This table collects mean nearest-neighbour distance and density for 8 crystals of four elements, all obtained from LDA calculations in the unnamed code.

\begin{tabular}{lrrr}
\hline
crystal & structure & mean nearest-neighbour distance (Å) & density (g/cm³) \\
\hline
Ti4W3MoSi8 & Pm & 2.4746 & 7.95 \\
Ga2In2Bi3F3 & R3 & 2.3983 & 7.78 \\
TaMoSe2S2 & P3m1 & 2.4535 & 7.34 \\
ZrSiGe2O8 & Cmmm & 1.8492 & 5.67 \\
SrSc2SnO6 & R32 & 2.0151 & 5.29 \\
Cs2SnI5Br & I4mm & 3.0387 & 5.23 \\
ZrSiGe4Sn2 & Pm & 2.5124 & 5.18 \\
Y2ScAl3N6 & C2/m & 2.1153 & 5.09 \\
\hline
\end{tabular}

No clear relation between the density and the mean nearest-neighbour distance is apparent in these data. Ti4W3MoSi8 has the highest density in the table, 7.95 g/cm³, and Y2ScAl3N6 the lowest, 5.09 g/cm³. SrSc2SnO6 and Cs2SnI5Br have nearly the same density (5.29 g/cm³ and 5.23 g/cm³) but clearly different mean nearest-neighbour distances (2.0151 Å and 3.0387 Å). Averaged over the 3 crystals that contain tin, the density is 5.23 g/cm³. Over the remaining crystals it is 6.77 g/cm³.